For 8 germanium-doped crystals, I calculated the change in volume per atom and distance to the site's neighbours with GFN1-xTB as implemented in tblite. The results are collected in the following table.

| crystal | crystal structure | defect | change in volume (%) | mean distance to neighbours (Å) |
|---|---|---|---|---|
| GaInN2 | P-4m2 | Ge-doped, −2% biaxial strain in the (001) plane, cell of 32 atoms | 0.0 | 1.9312 |
| Si4SnC5 | R3m | Ge-doped, cell of 30 atoms | 0.6 | 2.0050 |
| GaAs | zinc blende | Ge-doped, cell of 32 atoms | 0.7 | 2.6051 |
| AlGa2As3 | I-4m2 | Ge-doped, cell of 30 atoms | 1.7 | 2.6091 |
| SiN2 | Pa-3 | Ge-doped, cell of 24 atoms | 1.8 | 2.0511 |
| TiC | rock salt | Ge-doped, cell of 54 atoms | 2.6 | 2.4299 |
| Al3BAs4 | Amm2 | Ge-doped, cell of 32 atoms | 2.9 | 2.6665 |
| BN | wurtzite | Ge-doped, cell of 36 atoms | 6.2 | 1.9290 |

Within this set, the distance to the site's neighbours and the change in volume per atom vary without any evident connection. Ge-doped GaInN2 and Ge-doped BN have nearly the same distance to the site's neighbours (1.9312 Å and 1.9290 Å), but clearly different changes in volume per atom (0.0 % and 6.2 %).

Of the crystals in the table, 3 contain gallium. Their mean change in volume per atom is 0.8 %, while that of the others is 2.8 %. I obtain the largest change in volume per atom for Ge-doped BN, with 6.2 %, and the smallest for Ge-doped GaInN2, with 0.0 %.